# Crystals that contain gallium compared by density, density of states near the Fermi level, band gap and formation energy

None of the values below were measured. The density, density of states near the Fermi level, band gap and formation energy of these 11 crystals that contain gallium were calculated with MS2 in VASP.

```
crystal,structure,density (g/cm³),DOS within 0.2 eV of the Fermi level (states/eV per atom),band gap (eV),formation energy (eV/atom)
Ta3Ga,Pm-3n,15.1,1.376,0.0,-0.117
Ga2Pt,antifluorite,10.8,0.368,0.0,-0.598
ThGa2Ru2,I4/mmm,10.7,0.416,0.0,-0.515
LiGa2Ru,Heusler,7.7,0.406,0.0,-0.374
SrGa2Pd2,I4/mmm,7.3,0.518,0.0,-0.697
GaInSb2,C222,7.2,0.375,0.0,-0.005
V3Ga,Pm-3n,6.9,1.693,0.0,-0.232
GaAlSb2,C222,6.2,0.347,0.0,0.014
GaInAsN,R3m,6.0,0.302,0.0,0.211
AlGaAsN,R3m,4.7,0.123,0.0,-0.287
Al3Ga2AsN4,Imm2,4.6,0.110,0.0,-0.752
```

Looking at formation energy alone, GaInAsN leads with 0.211 eV/atom, and Al3Ga2AsN4 trails with -0.752 eV/atom. Set side by side, the densities and formation energies in the table do not follow each other in any obvious way. Although SrGa2Pd2 and GaInSb2 share nearly the same density (7.3 g/cm³ and 7.2 g/cm³), they differ clearly in formation energy, with -0.697 eV/atom and -0.005 eV/atom.

Not every crystal listed here is guaranteed to be makeable. Calculations of this kind cannot settle that, and some exist only on paper.